## Calculated minimum direct gaps for crystals of space group C2

Calculations with SCAN, run in VASP, gave the minimum direct gaps of 12 crystals of space group C2, which are listed in the table. All structures used here had first been relaxed with PBEsol. The column for mean atomic mass was filled in from the formulas, not from the calculations.

| crystal | minimum direct gap (eV) | mean atomic mass (u) |
|---|---|---|
| Si3GeO8 | 5.4 | 24 |
| Si2SnO6 | 4.1 | 30 |
| LiAgP2Se6 | 1.1 | 65 |
| TiSi2O6 | 4.8 | 22 |
| SiSnSe4 | 1.3 | 77 |
| ZrSi2O6 | 6.0 | 27 |
| HfW2O6 | 0.6 | 71 |
| HfTi2O6 | 4.4 | 41 |
| MgGa2Se2S2 | 2.8 | 55 |
| SiSnS4 | 2.0 | 46 |
| SnSiO4 | 3.6 | 35 |
| AlIn4As3P2 | 0.8 | 77 |

In this set, the minimum direct gap was largest for ZrSi2O6, with 6.0 eV, and smallest for HfW2O6, with 0.6 eV. On the whole, the mean atomic mass was lower where the minimum direct gap was larger, although the tendency was not strict. Comparing ZrSi2O6 with TiSi2O6 went against the tendency: the minimum direct gap of ZrSi2O6 was larger (6.0 eV against 4.8 eV), yet its mean atomic mass was higher (27 u against 22 u). Among the crystals in the table, 7 contain oxygen. Their mean minimum direct gap came to 4.1 eV, while the remaining crystals averaged 1.6 eV.